Table of band gap and ionisation energy for films that contain germanium

For 14 films that contain germanium, we calculated the band gap and ionisation energy with HSEsol, using VASP 6.6.1. The results are collected in the table. The structures used here come from an earlier relaxation with PBEsol, not with the method of the present calculations.

| crystal | crystal structure | film | band gap (eV) | ionisation energy (eV) |
|---|---|---|---|---|
| MgGeO3(0001) | R-3 | 9.2 Å | 5.5 | 7.150 |
| SiGeO4(100) | P-42_1m | 4.3 Å | 5.0 | 10.013 |
| TiGeO4(100) | Pmn2_1 | 5.8 Å | 4.6 | 9.170 |
| HfGeO4(001) | P2/c | 7.4 Å | 4.3 | 6.949 |
| SiGeN2O(010) | Cm | 4.5 Å | 2.0 | 7.144 |
| SiGeSn2(11-20) | R3m | 6.4 Å, H-capped | 1.8 | 5.069 |
| Ge2SeS(010) | Cm | 3.8 Å | 1.6 | 5.446 |
| Ge2SnSe3(010) | Cm | 4.0 Å | 1.6 | 5.308 |
| SiGe(001) | Pmma | 22.2 Å, H-capped | 1.3 | 4.916 |
| Ge3TeSeS(010) | Cm | 7.9 Å | 1.2 | 5.181 |
| Ge5Te2Se2S(010) | Cm | 8.0 Å | 1.1 | 5.107 |
| Cd3Hg2Ge5N10(11-20) | – | 8 Å, Hg at the surface | 0.9 | 6.023 |
| Ge4Br(111) | – | 13 Å, H-capped, Br at the surface | 0.8 | 5.908 |
| GeTe(11-20) | R3m | 10.4 Å | 0.8 | 4.963 |

Crystals with a larger band gap tend to have a higher ionisation energy as well. SiGeSn2(11-20) and Cd3Hg2Ge5N10(11-20) go against this tendency. The band gap is 1.8 eV for SiGeSn2(11-20) and 0.9 eV for Cd3Hg2Ge5N10(11-20), so it is larger for SiGeSn2(11-20), but the ionisation energy of SiGeSn2(11-20) is lower: 5.069 eV compared with 6.023 eV.